Calculated electron mean free path at 300 K, basal-plane Drude plasma energy and c-axis product of resistivity and mean free path for crystals of space group P4/mmm

Table lists 9 crystals of space group P4/mmm with electron mean free path at 300 K, basal-plane Drude plasma energy and c-axis product of resistivity and mean free path, calculated with r2SCAN in the unnamed plane-wave code.

| crystal | electron mean free path at 300 K (nm) | basal-plane Drude plasma energy (eV) | c-axis product of resistivity and mean free path (×10⁻¹⁶ Ω m²) |
|---|---|---|---|
| Al5Ag | 15.62 | 10.515 | 11.15 |
| Cu5Ag | 34.27 | 8.780 | 7.84 |
| InAg2Au | 14.78 | 8.727 | 10.61 |
| Ta2VMo3 | 12.07 | 7.837 | 7.61 |
| TaMo3 | 18.95 | 7.428 | 7.75 |
| Al3Ni2Ag | 16.97 | 7.053 | 9.73 |
| Ti2RuMo | 6.89 | 6.844 | 8.59 |
| NbPtRh2 | 8.10 | 4.937 | 10.98 |
| Y3Zn2Pd | 4.37 | 4.297 | 21.18 |

Where the electron mean free path at 300 K is longer, the basal-plane Drude plasma energy is mostly higher too. TaMo3 and Al5Ag go against the trend. Electron mean free path at 300 K: 18.95 nm and 15.62 nm. Basal-plane Drude plasma energy: 7.428 eV and 10.515 eV, so the basal-plane Drude plasma energy of TaMo3 is lower. Another exception: the electron mean free path at 300 K of Al3Ni2Ag is longer than that of InAg2Au (16.97 nm vs. 14.78 nm), yet the basal-plane Drude plasma energy of Al3Ni2Ag is lower (7.053 eV vs. 8.727 eV). Averaged over the 4 crystals that contain silver, the electron mean free path at 300 K is 20.41 nm. Over the rest it is 10.08 nm. Cu5Ag has the longest electron mean free path at 300 K in the table, 34.27 nm. Y3Zn2Pd has the shortest, 4.37 nm.